The mean nearest-neighbour distance and surface energy of 9 films that contain aluminium were calculated with SevenNet-0+D3(BJ), using SevenNet 0.13.0, and are collected in the table.

```
crystal	crystal structure	film	mean nearest-neighbour distance (Å)	surface energy (J/m²)
Sc4AlN5(100)	C2/m	9.1 Å	2.06	3.62
InAlN2(110)	I-42d	6.7 Å	1.91	2.00
Al2GaSb3(010)	Imm2	13.0 Å	2.65	0.69
ScAl3N4(11-20)	P3m1	6.4 Å	1.86	2.06
AlAs(110)	zinc blende	8.1 Å	2.43	0.84
AlGa2N3(11-20)	P3m1	6.3 Å	1.86	2.20
GaAlN2(110)	P4/mmm	8.3 Å	2.03	1.28
AlGaInP3(010)	Cm	7.9 Å	2.36	0.93
Al2O3(0001)	R-3c	4.4 Å	1.75	2.07
```

Among the entries, the highest surface energy belongs to Sc4AlN5(100), at 3.62 J/m², and the lowest to Al2GaSb3(010), at 0.69 J/m². In most cases, the mean nearest-neighbour distance is smaller where the surface energy is higher.

The tendency does not hold for Sc4AlN5(100) relative to ScAl3N4(11-20): with 3.62 J/m² against 2.06 J/m², Sc4AlN5(100) has the higher surface energy, but its mean nearest-neighbour distance of 2.06 Å is larger than that of ScAl3N4(11-20), 1.86 Å. A mean surface energy of 2.23 J/m² is found for the 5 crystals that contain nitrogen, against 1.13 J/m² for the rest.